**Table of formation energy, volume per atom, minimum optical phonon frequency and maximum zone-centre phonon frequency without LO shift for crystals of four elements**

This log entry collects the formation energy, volume per atom, minimum optical phonon frequency and maximum zone-centre phonon frequency without LO shift of 10 crystals of four elements, calculated at the SevenNet-0 level in SevenNet 0.13.0.

```
crystal     structure  formation energy (eV/atom)  volume per atom (Å³)  min. optical phonon at Γ (cm⁻¹)  max. phonon at Γ, no LO shift (cm⁻¹)
Ca2TiBiO6       Fm-3m                      -2.286                13.965                             -227                                   764
YSc2InO6           Cm                      -3.005                13.477                               53                                   645
TaCo3Rh3W       P-4m2                      -0.256                13.455                               71                                   199
BaSrRu2O6        Amm2                      -1.713                13.153                               79                                   461
CoPdRu2Si2      P-6m2                      -0.357                13.046                              -60                                   329
YTaN2F2         P-4m2                      -2.189                12.231                             -107                                   604
NaLiTa2O6        Cmmm                      -2.667                11.937                             -202                                   883
LiGaSn2O6          R3                      -1.753                11.383                              133                                   620
ZrHfGeO6         P3m1                      -2.608                10.580                             -154                                   591
Cr2RuMoN4        Pmm2                      -0.140                 9.243                               53                                   561
```

On the whole, formation energy and maximum zone-centre phonon frequency without LO shift move in opposite directions. Where the formation energy is higher, the maximum zone-centre phonon frequency without LO shift is mostly lower. An exception is LiGaSn2O6 against ZrHfGeO6. Its formation energy is higher (-1.753 eV/atom against -2.608 eV/atom), yet its maximum zone-centre phonon frequency without LO shift is higher (620 cm⁻¹ against 591 cm⁻¹). Cr2RuMoN4 has the highest formation energy of the set, -0.140 eV/atom, while the lowest formation energy is that of YSc2InO6, -3.005 eV/atom. In this table, a minus sign on a phonon frequency means that the frequency is imaginary, and with such a mode the structure cannot be stable in its present form.